**Crystals that contain manganese: mean nearest-neighbour distance, net spin moment per atom and density**

We calculate the mean nearest-neighbour distance, net spin moment per atom and density of 16 crystals that contain manganese with PBEsol, using GPAW, and collect the values in the table below. The mean atomic mass in the table is not a result of the calculations but follows from the formula.

| crystal | mean nearest-neighbour distance (Å) | net moment per atom (μB) | mean atomic mass (u) | density (g/cm³) |
|---|---|---|---|---|
| MnFe4Co3 (P4/mmm) | 2.424 | 2.051 | 56.89 | 8.572 |
| CaMn2Te3 (P-3m1) | 2.893 | 1.576 | 88.79 | 5.800 |
| MnCo5Pd2 (I4/mmm) | 2.555 | 1.547 | 70.31 | 9.805 |
| Mn3WO6 (R-3) | 1.968 | 1.500 | 44.46 | 6.337 |
| Mn2SiO4 (spinel) | 1.819 | 1.395 | 28.85 | 4.562 |
| TiMnCo2 (Heusler) | 2.495 | 1.217 | 55.17 | 7.666 |
| Rb2MnTe2 (Ibam) | 3.094 | 1.000 | 96.21 | 4.171 |
| MnAlAu2 (Heusler) | 2.734 | 0.958 | 118.97 | 12.558 |
| MnGa2Si (Heusler) | 2.716 | 0.828 | 55.62 | 5.991 |
| BaMnO3 (P6_3/mmc) | 2.093 | 0.599 | 48.05 | 5.901 |
| Mn3Ge (Pm-3n) | 2.307 | 0.520 | 59.36 | 8.757 |
| MnCr3Si4 (R3) | 2.293 | 0.334 | 40.41 | 5.724 |
| NbMnSi (P-62m) | 2.439 | 0.212 | 58.64 | 7.245 |
| MnCuSb (I-4m2) | 2.588 | 0.000 | 80.08 | 7.472 |
| MnZnS2 (Cm) | 2.306 | 0.000 | 46.11 | 3.921 |
| MnGaFe2 (Heusler) | 2.441 | 0.000 | 59.09 | 8.766 |

Comparing the net spin moment per atom with the mean nearest-neighbour distance, we see no consistent pattern in this table.